We calculated the distance to the site's neighbours and change in volume per atom of 9 point defects in crystals that contain tellurium with MACE-MPA-0. The calculations used MACE 0.3.16. The table gives the results.

| crystal | crystal structure | defect | mean distance to neighbours (Å) | change in volume (%) |
|---|---|---|---|---|
| Pb5Te4Se | I4/mmm | 10% Sb | 3.1896 | -0.569 |
| ZnCd2Hg2Te5 | R3m | 6.67% Sb | 2.7374 | -0.282 |
| Cu2HgSiTe4 | I-42m | Zn-doped, cell of 32 atoms | 2.7006 | 0.998 |
| Ga2TeSe2 | I4_1md | Zn-doped, cell of 40 atoms | 2.5600 | 0.697 |
| CdTe | wurtzite | 5.56% Mn, +1.6% biaxial strain in the (0001) plane | 2.7543 | -0.289 |
| ZnTe | zinc blende | Pt-doped, cell of 32 atoms | 2.6565 | -0.122 |
| ZnBeTeSe | P3m1 | Al-doped, cell of 36 atoms | 2.5833 | 1.318 |
| Zr5Te4 | I4/m | P-doped, cell of 27 atoms | 2.7062 | -0.990 |
| GeTe | R3m | 3.7% Cr | 2.9270 | -0.917 |

In most cases, a larger change in volume per atom goes with a smaller distance to the site's neighbours. Compare Pb5Te4Se with 10% Sb with P-doped Zr5Te4. The change in volume per atom of Pb5Te4Se with 10% Sb is larger, at -0.569 % against -0.990 %. But its distance to the site's neighbours is larger, at 3.1896 Å against 2.7062 Å.